# Films that contain oxygen: ionisation energy, electron affinity and band gap

Here are ionisation energy, electron affinity and band gap for 7 films that contain oxygen. The calculations used HSE12 and were carried out in VASP. Before these calculations, all structures had been relaxed with HSE06.

```
crystal          crystal structure    film  ionisation energy (eV)  electron affinity (eV)  band gap (eV)
SnO2(101)                   rutile   5.3 Å                   8.761                     5.9            2.9
TaNO(110)                   P2_1/c  10.5 Å                   6.210                     3.0            3.3
Mn2As2O7(110)                 C2/m  15.7 Å                   7.294                     3.6            3.7
Li3AlGa2O6(010)                 Cm  13.8 Å                   7.259                     3.5            3.8
SrO2(100)                     Cmcm  12.9 Å                   5.383                     1.0            4.4
GaHO2(010)                    Pnma   4.5 Å                  10.061                     4.9            5.2
HfO2(110)                   P2_1/c  10.8 Å                   7.146                     1.4            5.7
```

The ionisation energy ranges from 5.383 eV for SrO2(100) to 10.061 eV for GaHO2(010). Where the ionisation energy is higher, the electron affinity is usually larger too. GaHO2(010) and SnO2(101) run against this tendency. The ionisation energy of GaHO2(010) is higher, at 10.061 eV against 8.761 eV. Yet its electron affinity is smaller, at 4.9 eV against 5.9 eV. Li3AlGa2O6(010) and HfO2(110) have nearly the same ionisation energy, 7.259 eV and 7.146 eV. Their electron affinities differ clearly, at 3.5 eV and 1.4 eV.